Table of band gaps for crystals that contain sulfur

Calculations with G0W0@PBE in ABINIT give the band gaps of the 10 crystals that contain sulfur listed below. All calculations start from structures that had been relaxed with rev-vdW-DF2. The mean atomic mass is not a calculated result. It follows directly from the formula.

\begin{tabular}{lrr}
\hline
crystal & mean atomic mass (u) & band gap (eV) \\
\hline
WMoTe2S2 (P3m1) & 99.9 & 0.7 \\
HfSeS (P-3m1) & 96.5 & 1.4 \\
HfSnSe2S2 (P3m1) & 86.5 & 0.8 \\
PtSO (P3m1) & 81.0 & 1.0 \\
SnSeS (P-3m1) & 76.6 & 1.3 \\
ZrSeS (P3m1) & 67.4 & 1.2 \\
MoS2 (P6\_3/mmc) & 53.4 & 1.2 \\
GeSnS4 (P-3m1) & 53.3 & 1.3 \\
ZrS2 (CdI2 type) & 51.8 & 1.6 \\
ZrSO (P3m1) & 46.4 & 3.0 \\
\hline
\end{tabular}

Crystals with a higher mean atomic mass mostly have a smaller band gap. HfSeS and ZrSeS go against the tendency. With 96.5 u against 67.4 u, the mean atomic mass of HfSeS is higher, while its band gap, 1.4 eV, is larger than that of ZrSeS, 1.2 eV.

SnSeS and MoS2 also break the trend. The mean atomic mass of SnSeS is higher (76.6 u vs. 53.4 u), but its band gap is larger (1.3 eV vs. 1.2 eV). The largest band gap belongs to ZrSO (3.0 eV), the smallest band gap to WMoTe2S2 (0.7 eV). A mean band gap of 1.9 eV holds for the 3 crystals that contain zirconium, against 1.1 eV for the rest.